The table holds calculated extinction coefficient at 589 nm, extinction coefficient at 193 nm, band gap and reflectance at 589 nm for 10 crystals with the cubic perovskite structure. All runs used PBEsol in VASP 6.6.1.

<table>
<tr><th>crystal</th><th>extinction coefficient at 589 nm</th><th>extinction coefficient at 193 nm</th><th>band gap (eV)</th><th>reflectance at 589 nm (%)</th></tr>
<tr><td>MoPbO3</td><td>2.364</td><td>1.73</td><td>0.00</td><td>59.92</td></tr>
<tr><td>TiPbS3</td><td>2.995</td><td>1.69</td><td>0.00</td><td>51.96</td></tr>
<tr><td>TiGeO3</td><td>0.064</td><td>2.36</td><td>2.02</td><td>33.30</td></tr>
<tr><td>ZrGeO3</td><td>0.270</td><td>1.58</td><td>1.38</td><td>30.85</td></tr>
<tr><td>GeSnO3</td><td>0.000</td><td>1.32</td><td>1.72</td><td>26.50</td></tr>
<tr><td>PbZrO3</td><td>0.000</td><td>2.17</td><td>2.33</td><td>24.09</td></tr>
<tr><td>GeSiO3</td><td>0.000</td><td>1.67</td><td>2.38</td><td>23.92</td></tr>
<tr><td>PrGaO3</td><td>0.124</td><td>1.02</td><td>0.00</td><td>19.76</td></tr>
<tr><td>NbPbO3</td><td>0.637</td><td>2.08</td><td>0.00</td><td>18.73</td></tr>
<tr><td>NdGaO3</td><td>0.398</td><td>1.00</td><td>0.00</td><td>17.43</td></tr>
</table>

Mean band gap: 1.88 eV for the 4 crystals that contain germanium, 0.39 eV for all others. Crystals with a larger band gap mostly have a lower extinction coefficient at 589 nm, though not in every case. TiGeO3 and GeSnO3 do not fit the tendency. With 2.02 eV against 1.72 eV, TiGeO3 has the larger band gap, while its extinction coefficient at 589 nm of 0.064 is higher than the 0.000 of GeSnO3.